**Computed band gap, surface energy and electron affinity of films that contain oxygen**

For 9 films that contain oxygen, the band gap, surface energy and electron affinity listed in the table are results of calculations carried out with GPAW at the r2SCAN level.

<table>
<tr><th>crystal</th><th>crystal structure</th><th>film</th><th>band gap (eV)</th><th>surface energy (J/m²)</th><th>electron affinity (eV)</th></tr>
<tr><td>SnSiO4(010)</td><td>Cmmm</td><td>9.7 Å</td><td>2.0</td><td>1.502</td><td>5.2</td></tr>
<tr><td>HfO2(001)</td><td>Pbca</td><td>5.0 Å</td><td>3.8</td><td>1.833</td><td>3.9</td></tr>
<tr><td>LaSO(110)</td><td>Cmce</td><td>13.4 Å</td><td>2.1</td><td>0.977</td><td>1.6</td></tr>
<tr><td>Hf2N2O(100)</td><td>C2/m</td><td>17.7 Å</td><td>2.4</td><td>1.850</td><td>2.6</td></tr>
<tr><td>Au2O3(010)</td><td>Fdd2</td><td>12.8 Å</td><td>0.4</td><td>1.398</td><td>6.3</td></tr>
<tr><td>CsClO3(11-20)</td><td>R3m</td><td>12.7 Å</td><td>5.8</td><td>0.183</td><td>0.8</td></tr>
<tr><td>HfGeO4(100)</td><td>Cmmm</td><td>9.7 Å</td><td>1.2</td><td>1.240</td><td>6.8</td></tr>
<tr><td>Ba2YNbO6(110)</td><td>Fm-3m</td><td>12.0 Å</td><td>2.9</td><td>1.397</td><td>2.5</td></tr>
<tr><td>Al2O3(11-20)</td><td>R3m</td><td>6.0 Å</td><td>4.9</td><td>1.261</td><td>2.1</td></tr>
</table>

The data suggest that the band gap is generally smaller in crystals whose electron affinity is larger. One pair that goes against it is HfO2(001) and LaSO(110). Although HfO2(001) has the larger electron affinity, 3.9 eV compared with 1.6 eV, its band gap of 3.8 eV is larger than the 2.1 eV of LaSO(110). Of the crystals in the table, CsClO3(11-20) has the largest band gap, at 5.8 eV, while Au2O3(010) has the smallest, at 0.4 eV.